## Computed values: mean nearest-neighbour distance, formation energy and density of crystals that contain bismuth

In this example, VASP and LDA were used to calculate the mean nearest-neighbour distance, formation energy and density for 14 crystals that contain bismuth, and the results are collected in the table below.

```
crystal     structure  mean nearest-neighbour distance (Å)  formation energy (eV/atom)  density (g/cm³)
TaPb2BiO6       Fm-3m                                2.197                       −1.91             9.94
AlBiO3            R3c                                1.965                       −2.53             8.83
MgSnBi2O6          R3                                2.088                       −2.01             8.50
ReBiO4           Cmcm                                1.987                       −1.81             9.73
LaBi3Se4        Pm-3m                                3.030                       −0.61             8.07
ScPb2BiO6      P4/mmm                                2.178                       −1.89             9.17
NaBiF4           R-3m                                2.308                       −2.71             6.06
HgBi3      Cu3Au type                                3.411                        0.10            12.24
SnBi2Te4        I-4m2                                3.075                       −0.12             7.40
GeBi2Te4        I-4m2                                2.986                       −0.04             7.45
GaInBi2O6       P-3m1                                2.197                       −1.36             8.09
NaBiSeS        I4_1md                                2.805                       −0.76             6.02
BiSbTeSe2         R3m                                2.920                       −0.26             7.30
Pb2Bi2Se5       P-3m1                                2.939                       −0.45             8.24
```

As a general pattern, the formation energy tends to be higher where the mean nearest-neighbour distance is larger. Some crystals may not follow it. Exceptions do occur, such as NaBiF4 compared with ReBiO4. With 2.308 Å against 1.987 Å, NaBiF4 has the larger mean nearest-neighbour distance, but its formation energy (−2.71 eV/atom) is lower than that of ReBiO4 (−1.81 eV/atom). On average, the formation energy is −1.92 eV/atom for the 6 crystals that contain oxygen and −0.61 eV/atom for the remaining ones. Among these crystals, HgBi3 has the highest formation energy (0.10 eV/atom). The lowest value, −2.71 eV/atom, is found for NaBiF4.

Whether all of these crystals can be made is not something these calculations show. Some of them exist only on paper.